# Crystals of space group Imm2 and their effective electron mass, band gap and formation energy

Here you find calculated effective electron mass, band gap and formation energy for 6 crystals of space group Imm2. The method is PBE, and the program is CP2K.

```
crystal     electron mass (mₑ)  band gap (eV)  formation energy (eV/atom)
ScTa2GaO8                  0.6          2.330                      −2.812
SnSiO4                     0.8          2.513                      −1.857
YAlInN3                    0.2          1.193                      −0.735
Zn5Te2SeS2                 0.1          0.980                      −0.647
Cd3TeSeS                   0.1          0.424                      −0.575
YGaInN3                    0.1          0.499                      −0.434
```

The band gap is largest for SnSiO4 (2.513 eV) and smallest for Cd3TeSeS (0.424 eV). Compare the effective electron mass and band gap columns. Mostly, where the effective electron mass is larger, the band gap is larger too.